# Table of density of states near the Fermi level and mean nearest-neighbour distance for films with (100) faces

Listed below are 9 films with (100) faces and their density of states near the Fermi level and mean nearest-neighbour distance, each computed in VASP with PBEsol.

\begin{tabular}{lrrrr}
\hline
crystal & crystal structure & film & DOS within 0.2 eV of the Fermi level (states/eV per atom) & mean nearest-neighbour distance (Å) \\
\hline
RhIr3(100) & I4/mmm & 3.8 Å & 2.03 & 2.57 \\
HfSi(100) & Pnma & 10.3 Å & 0.49 & 2.54 \\
NiPd(100) & C2/m & 4.3 Å & 1.72 & 2.48 \\
FeCoPt(100) & Imm2 & 6.6 Å & 1.07 & 2.45 \\
CoCu(100) & C2/m & 12.1 Å & 0.92 & 2.40 \\
NiPtGe2(100) & Pmn2\_1 & 7.2 Å & 0.47 & 2.38 \\
CrP2(100) & C2/m & 3.5 Å & 0.72 & 2.27 \\
CoCuSi2(100) & Pmn2\_1 & 5.1 Å & 0.48 & 2.24 \\
V5Se2O8(100) & – & 11 Å, Se at the surface & 0.46 & 1.92 \\
\hline
\end{tabular}

A broad positive relation between mean nearest-neighbour distance and density of states near the Fermi level is observed: a larger mean nearest-neighbour distance mostly goes with a higher density of states near the Fermi level. This does not hold for HfSi(100) compared with FeCoPt(100). With a larger mean nearest-neighbour distance, 2.54 Å versus 2.45 Å, HfSi(100) nonetheless has a lower density of states near the Fermi level, 0.49 states/eV per atom versus 1.07 states/eV per atom.